**Computed volume per atom, bulk modulus, shear modulus and longitudinal speed of sound for crystals of space group P4/mmm that contain nickel**

The table below lists the volume per atom, bulk modulus, shear modulus and longitudinal speed of sound of 6 crystals of space group P4/mmm that contain nickel. I calculated all values with PET-OMat-S in UPET.

```json
[
  {"crystal": "Mn6Ni2CN", "volume per atom (Å³)": 11.43, "bulk modulus (GPa)": 93, "shear modulus (GPa)": 44.60, "longitudinal speed of sound (km/s)": 4.7},
  {"crystal": "Ni4CuAgSn2", "volume per atom (Å³)": 14.02, "bulk modulus (GPa)": 141, "shear modulus (GPa)": 29.11, "longitudinal speed of sound (km/s)": 4.3},
  {"crystal": "FeNiSi4", "volume per atom (Å³)": 13.02, "bulk modulus (GPa)": 144, "shear modulus (GPa)": 42.70, "longitudinal speed of sound (km/s)": 6.4},
  {"crystal": "Al2CoNi", "volume per atom (Å³)": 11.85, "bulk modulus (GPa)": 163, "shear modulus (GPa)": 66.88, "longitudinal speed of sound (km/s)": 6.5},
  {"crystal": "NbGaNi2", "volume per atom (Å³)": 13.31, "bulk modulus (GPa)": 173, "shear modulus (GPa)": 69.93, "longitudinal speed of sound (km/s)": 5.5},
  {"crystal": "NiAgRu2", "volume per atom (Å³)": 13.92, "bulk modulus (GPa)": 206, "shear modulus (GPa)": 70.96, "longitudinal speed of sound (km/s)": 5.2}
]
```

In most cases, the crystal with the higher bulk modulus also has the higher shear modulus. Not every pair follows this. For Ni4CuAgSn2 the bulk modulus is 141 GPa and for Mn6Ni2CN it is 93 GPa, so Ni4CuAgSn2 has the higher bulk modulus, yet the shear modulus of Ni4CuAgSn2, 29.11 GPa, is lower than that of Mn6Ni2CN, 44.60 GPa. Among these crystals, the bulk modulus of NiAgRu2 is highest, at 206 GPa, while that of Mn6Ni2CN is lowest, at 93 GPa.